Sheets that contain sulfur: minimum direct gap and mean nearest-neighbour distance

11 sheets that contain sulfur are listed below with their minimum direct gap and mean nearest-neighbour distance. All values were calculated with PBE+D3(BJ) in VASP.

\begin{tabular}{lrrr}
\hline
crystal & form & minimum direct gap (eV) & mean nearest-neighbour distance (Å) \\
\hline
TaInSe2S2 & single layer & 0.30 & 2.517 \\
ZrTiS6 & 2 layers & 0.42 & 2.295 \\
TiPt2Se4S2 & 2 layers & 0.49 & 2.440 \\
MoTeS & 3 layers & 1.06 & 2.502 \\
SiSnCS & single layer & 1.12 & 2.011 \\
PtSn2Se5S & 2 layers & 1.15 & 2.514 \\
GaSbSe2S & single layer & 1.25 & 2.626 \\
ReSeS & 2 layers & 1.31 & 2.443 \\
W2Mo2Te3S5 & single layer & 1.56 & 2.477 \\
SnS2 & parallel, S over S & 1.75 & 2.582 \\
AlInS3 & 2 layers & 1.77 & 2.396 \\
\hline
\end{tabular}

Sorting by the minimum direct gap gives no recognizable order in the mean nearest-neighbour distance. For GaSbSe2S the mean nearest-neighbour distance is 2.626 Å, the largest mean nearest-neighbour distance listed. For SiSnCS it is 2.011 Å, the smallest mean nearest-neighbour distance listed.